Calculated density, bulk modulus and Poisson's ratio of crystals of two elements

In this example we computed the density, bulk modulus and Poisson's ratio of 6 crystals of two elements. Every calculation used PBEsol and was run in VASP.

```
crystal  structure  density (g/cm³)  bulk modulus (GPa)  Poisson's ratio
BaTe3      P-42_1m              6.5                  33            0.248
NiTe2         Pa-3              8.3                  94            0.310
LiPb     CsCl type              8.2                  37            0.323
AlW3         Pm-3n             15.8                 271            0.263
Al2O3          R3m              3.7                 224            0.284
ZnS      rock salt              5.1                 100            0.284
```

The highest density in the table belonged to AlW3, with 15.8 g/cm³, and the lowest to Al2O3, with 3.7 g/cm³. We also compared the density with the bulk modulus, but in this table the two showed no clear relation.